For 15 films that contain molybdenum, the surface energy, density of states near the Fermi level and mean nearest-neighbour distance given below were computed with GPAW 26.7.0 at the PBEsol level.

\begin{tabular}{lrrrrr}
\hline
crystal & crystal structure & film & surface energy (J/m²) & DOS within 0.2 eV of the Fermi level (states/eV per atom) & mean nearest-neighbour distance (Å) \\
\hline
MoB2(11-20) & P6/mmm & 10.6 Å & 2.535 & 0.511 & 1.94 \\
TiMoC(11-20) & P3m1 & 4.5 Å & 3.248 & 0.830 & 2.02 \\
KAgMo2C2(11-20) & P-6m2 & 7.8 Å & 1.182 & 0.493 & 2.22 \\
HfMoSi(010) & Pnma & 3.5 Å & 2.651 & 0.804 & 2.47 \\
AlRu2Mo(110) & Heusler & 4.3 Å & 2.372 & 0.630 & 2.47 \\
CrMo(010) & Cmmm & 12.8 Å & 3.035 & 0.826 & 2.52 \\
WMoSi4(010) & P2\_1/m & 4.5 Å & 2.442 & 0.653 & 2.53 \\
W2MoSi4Ge2(010) & C2/m & 9.1 Å & 2.291 & 0.537 & 2.54 \\
TiMoSi2Ge2(100) & C2 & 8.4 Å & 1.758 & 0.560 & 2.54 \\
IrMo(11-20) & WC type & 8.3 Å & 3.423 & 1.100 & 2.60 \\
TiMo(010) & Cmmm & 6.9 Å & 2.428 & 1.191 & 2.64 \\
WMo2(110) & I4/mmm & 8.9 Å & 3.274 & 0.837 & 2.65 \\
MoGe2(001) & I4/mmm & 12.3 Å & 1.748 & 0.644 & 2.66 \\
W2Mo(001) & I4/mmm & 14.2 Å & 4.383 & 0.811 & 2.67 \\
TaMo(010) & Cmmm & 13.8 Å & 2.799 & 0.769 & 2.72 \\
\hline
\end{tabular}

The surface energy generally follows the density of states near the Fermi level, being higher in crystals whose density of states near the Fermi level is higher. One departure from the trend concerns TiMo(010) and W2Mo(001): the density of states near the Fermi level of TiMo(010) is higher (1.191 states/eV per atom versus 0.811 states/eV per atom), yet its surface energy (2.428 J/m²) is lower than that of W2Mo(001) (4.383 J/m²). Crystals that contain germanium, 3 in number, show a mean density of states near the Fermi level of 0.580 states/eV per atom, whereas the others show a mean of 0.788 states/eV per atom.